**Films that contain titanium: calculated density of states near the Fermi level and work function**

The table lists density of states near the Fermi level and work function for 7 films that contain titanium, all calculated at the BLYP level with VASP 6.6.1. Structures used here were first relaxed at the r2SCAN level.

| crystal | crystal structure | film | DOS within 0.2 eV of the Fermi level (states/eV per atom) | work function (eV) |
|---|---|---|---|---|
| Ti3Sn(10-11) | P6_3/mmc | 10.3 Å | 1.41 | 3.2 |
| Ti2Pd(101) | I4/mmm | 14.7 Å | 0.97 | 3.0 |
| Ti3N2(0001) | R-3c | 4.8 Å | 0.95 | 4.3 |
| TiAl2(010) | Pmmn | 9.4 Å | 0.85 | 3.6 |
| TiRu(110) | CsCl type | 10.8 Å | 0.72 | 4.1 |
| TiTaSi4(010) | Amm2 | 7.1 Å | 0.49 | 4.3 |
| TiCrC2(11-20) | R-3m | 8.8 Å | 0.49 | 4.2 |

In general, the work function falls as the density of states near the Fermi level rises, with a few departures. Not every pair fits. Ti3N2(0001) has 0.95 states/eV per atom for the density of states near the Fermi level and TiRu(110) has 0.72 states/eV per atom, but the work function of Ti3N2(0001) (4.3 eV) is larger than that of TiRu(110) (4.1 eV).